Formation energy and volume per atom of crystals that contain aluminium

Using PBEsol as implemented in VASP 6.6.1, we computed the formation energy and volume per atom of 10 crystals that contain aluminium, and the table shows them side by side. Mean atomic masses are fixed by the formula alone and are not outputs of the calculations.

```
crystal               formation energy (eV/atom)  mean atomic mass (u)  volume per atom (Å³)
Al2Ga (C2/c)                                0.01                 41.23                  16.5
Al4B2O (Cm)                                -0.30                 20.79                  15.1
AlGa3Pb2O8 (P1)                            -1.93                 55.61                  14.8
NbAlF8 (Amm2)                              -3.17                 27.19                  14.2
AlGaC (half-Heusler)                        0.97                 36.24                  13.5
KZr2AlO6 (P4/mmm)                          -2.44                 34.45                  13.4
Y2AlN3 (I4/mmm)                            -1.45                 41.14                  12.8
NbMnAlCo (F-43m)                           -0.37                 58.44                  12.7
ZnAl2GeO6 (P4/mmm)                         -1.02                 28.80                  10.4
AlGa2N3 (Immm)                             -0.57                 34.74                   9.0
```

There is no obvious trend linking formation energy to volume per atom among these crystals. AlGa2N3 has the smallest volume per atom in the set, 9.0 Å³, while that of Al2Ga is the largest, at 16.5 Å³.